### Calculated band gaps for crystals with the wurtzite structure

Here we compare band gaps for 10 crystals with the wurtzite structure. The values come from calculations with r2SCAN, run in GPAW. Structure relaxation was done separately, with PBE. The formula fixes the mean atomic mass. It is not an output of the calculations.

```
crystal  band gap (eV)  mean atomic mass (u)
BN                5.76                  12.4
CdS               1.52                  72.2
PbSe              1.47                 143.1
CdTe              1.10                 120.0
SnC               1.05                  65.4
BSb               0.98                  66.3
InP               0.92                  72.9
CuCl              0.91                  49.5
HgS               0.00                 116.3
InSb              0.00                 118.3
```

No clear link between band gap and mean atomic mass appears here.